Computed distance to the site's neighbours and change in volume per atom across point defects in crystals that contain arsenic

This table collects calculated distance to the site's neighbours and change in volume per atom for 8 point defects in crystals that contain arsenic, obtained with PBEsol in VASP.

```
crystal   crystal structure                      defect  mean distance to neighbours (Å)  change in volume (%)
GaIn3As4                R3m                    8.33% Zn                           2.4561                -1.722
Al5SbAs4                R3m  Si-doped, cell of 40 atoms                           2.4909                -0.338
AlInAs2               P-3m1  Zn-doped, cell of 36 atoms                           2.6605                -0.177
In2AsN                P-4m2                    12.5% Si                           2.6242                 3.353
Al4AsP3                 R3m                    16.7% Te                           2.6915                 4.270
GaInAsP                 R3m  Te-doped, cell of 32 atoms                           2.7001                 2.553
Al7Sb6As                R3m                    14.3% Zn                           2.6406                -0.990
Al2SbAs                 R3m  Ni-doped, cell of 28 atoms                           2.4073                -2.284
```

Of all entries, Al4AsP3 with 16.7% Te has the largest change in volume per atom, 4.270 %, and Ni-doped Al2SbAs the smallest, -2.284 %. Where the change in volume per atom is larger, the distance to the site's neighbours is usually larger too. Compare In2AsN with 12.5% Si and Zn-doped AlInAs2: the change in volume per atom is 3.353 % for In2AsN with 12.5% Si and -0.177 % for Zn-doped AlInAs2, yet the distance to the site's neighbours of In2AsN with 12.5% Si, 2.6242 Å, is smaller than that of Zn-doped AlInAs2, 2.6605 Å. The 3 crystals that contain antimony have a mean change in volume per atom of -1.204 %, the others a mean of 1.655 %.